# Band gap, mean nearest-neighbour distance and density of crystals of space group P31m that contain sulfur

What we had here were 9 crystals of space group P31m that contain sulfur, and for each of them we calculated the band gap, mean nearest-neighbour distance and density with PBEsol, using GPAW.

```
crystal        band gap (eV)  mean nearest-neighbour distance (Å)  density (g/cm³)
Mg5ZnS6                3.089                                 2.39             2.39
Mg3SeS2                3.001                                 2.46             2.53
MgZn5S6                2.287                                 2.33             3.81
Cs4Au6S5               2.231                                 2.63             6.40
Zn3Be3Te2Se3S          1.938                                 2.30             4.98
Zn3SiGe2C3S3           1.358                                 2.05             4.76
Tl4Au6S5               0.708                                 2.53             9.41
Zn6Te3SeS2             0.341                                 2.42             5.31
Cr3Ag2TeSe5S           0.000                                 2.42             6.89
```

Mg5ZnS6 stood out with the largest band gap of the set, 3.089 eV, and Cr3Ag2TeSe5S with the smallest band gap, 0.000 eV. When we lined up density against band gap, the crystals with a higher density mostly had a smaller band gap, though not in every case. Cs4Au6S5 and Zn3SiGe2C3S3 were among the cases that broke the trend. With 6.40 g/cm³, Cs4Au6S5 had a density that was higher than the 4.76 g/cm³ of Zn3SiGe2C3S3, and still its band gap of 2.231 eV was larger than the 1.358 eV of Zn3SiGe2C3S3.

We kept in mind that PBEsol usually gives band gaps smaller than those measured.